Results for crystals of space group P4/mmm that contain sulfur, minimum direct gap and lattice parameter a

The table lists the minimum direct gap and lattice parameter a of 11 crystals of space group P4/mmm that contain sulfur. All values were calculated with r2SCAN in GPAW.

```json
[
  {"crystal": "Mg3ZnS4", "minimum direct gap (eV)": 2.208, "a (Å)": 3.66},
  {"crystal": "MgCdS2", "minimum direct gap (eV)": 2.037, "a (Å)": 3.78},
  {"crystal": "CaTiSO2", "minimum direct gap (eV)": 1.620, "a (Å)": 3.87},
  {"crystal": "CaMgS2", "minimum direct gap (eV)": 3.026, "a (Å)": 3.88},
  {"crystal": "TiPbSO2", "minimum direct gap (eV)": 0.356, "a (Å)": 3.95},
  {"crystal": "Mg2TeS", "minimum direct gap (eV)": 1.867, "a (Å)": 3.99},
  {"crystal": "SrMgS2", "minimum direct gap (eV)": 2.297, "a (Å)": 4.05},
  {"crystal": "BaTiSO2", "minimum direct gap (eV)": 1.167, "a (Å)": 4.11},
  {"crystal": "BaHfSO2", "minimum direct gap (eV)": 2.866, "a (Å)": 4.24},
  {"crystal": "Pb4TeSe2S", "minimum direct gap (eV)": 0.338, "a (Å)": 4.41},
  {"crystal": "Na4SeS", "minimum direct gap (eV)": 2.803, "a (Å)": 4.70}
]
```

In this table, no clear relation is seen between minimum direct gap and lattice parameter a. The lattice parameter a ranges from 3.66 Å for Mg3ZnS4 to 4.70 Å for Na4SeS. Averaged over the 5 crystals that contain magnesium, the lattice parameter a is 3.87 Å. Averaged over the others, it is 4.21 Å.